# Films with (11-20) faces: surface energy, work function and mean nearest-neighbour distance

Listed below are 12 films with (11-20) faces together with their surface energy, work function and mean nearest-neighbour distance. All values were calculated with PBE using Quantum ESPRESSO 7.5.

```
crystal	crystal structure	film	surface energy (J/m²)	work function (eV)	mean nearest-neighbour distance (Å)
CuPt(11-20)	WC type	4.1 Å	1.9	5.0	2.5443
Si6SnPb(11-20)	R3m	12.3 Å	0.8	4.8	2.4515
FeSb(11-20)	NiAs type	6.0 Å	1.2	4.4	2.5687
TaN(11-20)	WC type	5.9 Å	3.0	4.4	2.1162
ZrTiGe2(11-20)	R-3m	3.8 Å	1.7	4.3	2.5429
InCuAgPd(11-20)	P3m1	7.6 Å	0.6	4.3	2.6260
MnCu(11-20)	R-3m	5.1 Å	1.5	4.0	2.5145
ZnCd(11-20)	WC type	10.2 Å	0.4	4.0	2.7885
HfNbC2(11-20)	P-6m2	4.8 Å	3.3	3.7	2.1252
ZrTiN2(11-20)	P-6m2	7.7 Å	2.4	3.6	2.0815
Hf3N2(11-20)	R3m	6.4 Å	2.2	3.6	2.1069
Ti4CN3(11-20)	R-3m	6.0 Å	2.9	3.5	2.0126
```

When the crystals are compared by surface energy, those with the higher values are mostly found to have a smaller mean nearest-neighbour distance. CuPt(11-20) and Si6SnPb(11-20) go against this. Although the surface energy of CuPt(11-20) (1.9 J/m²) is higher than that of Si6SnPb(11-20) (0.8 J/m²), a larger mean nearest-neighbour distance is obtained for CuPt(11-20): 2.5443 Å against 2.4515 Å. Another exception is given by HfNbC2(11-20) and ZrTiN2(11-20). The higher surface energy is found for HfNbC2(11-20) (3.3 J/m² against 2.4 J/m²), but its mean nearest-neighbour distance of 2.1252 Å is larger than the 2.0815 Å of ZrTiN2(11-20). The mean nearest-neighbour distance of ZnCd(11-20), 2.7885 Å, is the largest value in the table. At the other end, 2.0126 Å is obtained for Ti4CN3(11-20).